Data for films that contain nickel: calculated work function and density of states near the Fermi level

Listed here are 18 films that contain nickel with their work function and density of states near the Fermi level. These are calculated values, obtained with LDA in SIESTA, not measurements. The crystal structures were relaxed beforehand with PBE, a different method from the one used for the values here.

| crystal | crystal structure | film | work function (eV) | DOS within 0.2 eV of the Fermi level (states/eV per atom) |
|---|---|---|---|---|
| Ni2Pd(101) | I4/mmm | 7.7 Å | 4.8 | 1.91 |
| FeNi2(11-20) | – | 8 Å, Fe at the surface | 3.8 | 1.45 |
| FeCoNi(100) | I4mm | 3.7 Å | 4.3 | 1.36 |
| Ni2AgAu(010) | C2/m | 6.9 Å | 4.8 | 1.29 |
| FeNi3(111) | Cu3Au type | 4.1 Å | 5.0 | 1.27 |
| FeNiPt(11-20) | P3m1 | 4.0 Å | 4.7 | 1.24 |
| MnFeNi2(100) | I-4m2 | 7.1 Å | 4.2 | 1.12 |
| NbAl2Ni(100) | I-4m2 | 7.6 Å | 3.9 | 0.91 |
| FeCoNi2B2(110) | Fmm2 | 3.6 Å | 4.6 | 0.89 |
| TaAl2Ni(100) | I-4m2 | 7.6 Å | 4.1 | 0.84 |
| Ni3Cu2Sn2(001) | C2/m | 4.8 Å | 4.3 | 0.78 |
| NiCu2Ag(10-10) | P-3m1 | 6.9 Å | 5.1 | 0.72 |
| YNi2Ge2(100) | I4/mmm | 8.1 Å | 4.3 | 0.68 |
| ZrAlNi(10-10) | P-62m | 17.9 Å | 3.5 | 0.65 |
| Co3Ni2Si10(001) | C2/m | 8.1 Å | 4.9 | 0.54 |
| NiBi2(001) | C2/m | 10.9 Å | 4.2 | 0.53 |
| NiRuGe2(100) | P2_1 | 14.3 Å | 4.6 | 0.47 |
| NiPtSi2(010) | Pmn2_1 | 16.2 Å | 5.0 | 0.41 |

The work function ranges from 3.5 eV for ZrAlNi(10-10) to 5.1 eV for NiCu2Ag(10-10). The density of states near the Fermi level does not follow the work function in any clear way across the crystals listed.